In this section we compare 17 point defects in crystals that contain magnesium. With PBEsol in Quantum ESPRESSO, we calculate their outward shift of the neighbours, maximum shift of a host atom, defect formation energy and maximum gap near the Fermi level, which the table lists.

```
crystal     crystal structure                                                                      defect  mean outward shift of neighbours (Å)  max. shift of a host atom (Å)  defect formation energy (eV)  max. gap near the Fermi level (eV)
LiMgBi           half-Heusler                                                Mg vacancy, cell of 23 atoms                                  -0.1                            0.1                          1.97                                0.46
MgPbTeSe                  R3m                                                Se vacancy, cell of 27 atoms                                   0.0                            0.3                          2.67                                0.51
MgZn2Cd3O6               P3m1                                   O vacancy (site 5 of 6), cell of 35 atoms                                  -0.3                            0.3                          1.82                                0.52
MgRh2O4                spinel                                                Mg vacancy, cell of 27 atoms                                   0.2                            0.2                          4.60                                0.71
MgCdHgTe3                Imm2                                                Hg vacancy, cell of 29 atoms                                  -0.3                            0.4                          2.05                                0.76
SrMgSe2                  R-3m      Se vacancy, −1.5% biaxial strain in the (0001) plane, cell of 27 atoms                                  -0.1                            0.1                          4.22                                1.15
MgZn2O3                  Imm2  Zn-on-Mg antisite, +1% biaxial strain in the (100) plane, cell of 30 atoms                                   0.0                            0.0                          2.36                                1.19
KMgH3        cubic perovskite                                                 H vacancy, cell of 39 atoms                                   0.0                            0.0                          1.40                                1.55
Mg2Ti3O8               P6_3mc                         O vacancy (next to 1 Mg and 3 Ti), cell of 25 atoms                                   0.0                            0.1                          6.26                                1.86
MgZnO2                   P3m1                                                Mg vacancy, cell of 35 atoms                                   0.2                            0.2                          8.48                                1.87
Mg2VBO6                    R3                                                 B vacancy, cell of 39 atoms                                   0.6                            0.6                          9.98                                1.97
Mg3ZnO4                  R-3m                         O vacancy (next to 3 Mg and 3 Zn), cell of 31 atoms                                   0.0                            0.1                          5.30                                2.04
MgGeO3                   C2/m                         O vacancy (next to 1 Ge and 2 Mg), cell of 29 atoms                                   0.0                            0.2                          3.86                                2.82
Mg2ZnO3                 P-3m1        Zn vacancy, +3% biaxial strain in the (0001) plane, cell of 23 atoms                                   0.1                            0.1                          5.37                                3.09
Mg3H2Cl4               I4/mmm                                  Mg vacancy (4-fold site), cell of 35 atoms                                   0.4                            0.4                          6.08                                3.76
MgZnSi2O6                  R3                                                Mg vacancy, cell of 39 atoms                                   0.1                            0.2                          8.65                                4.60
MgSiO3                    R3c                                                Si vacancy, cell of 39 atoms                                   0.2                            0.3                         13.53                                5.40
```

Most crystals follow one pattern here: the higher the defect formation energy, the larger the outward shift of the neighbours. The Se vacancy in SrMgSe2 does not follow this trend. Its defect formation energy is higher than that of the H vacancy in KMgH3 (4.22 eV against 1.40 eV), but its outward shift of the neighbours is smaller (-0.1 Å against 0.0 Å).

The same happens with the O vacancy in Mg2Ti3O8 and the Mg vacancy in MgRh2O4. The O vacancy in Mg2Ti3O8 has the higher defect formation energy, at 6.26 eV compared with 4.60 eV for the Mg vacancy in MgRh2O4, but its outward shift of the neighbours is smaller, at 0.0 Å against 0.2 Å. At 13.53 eV, the defect formation energy of the Si vacancy in MgSiO3 is the highest defect formation energy in the table. The lowest defect formation energy belongs to the H vacancy in KMgH3, with 1.40 eV. Taking the 11 crystals that contain oxygen as one group, we obtain a mean defect formation energy of 6.38 eV. The other crystals give 3.06 eV. The defects are neutral, and their energies are for atoms exchanged with the pure elements.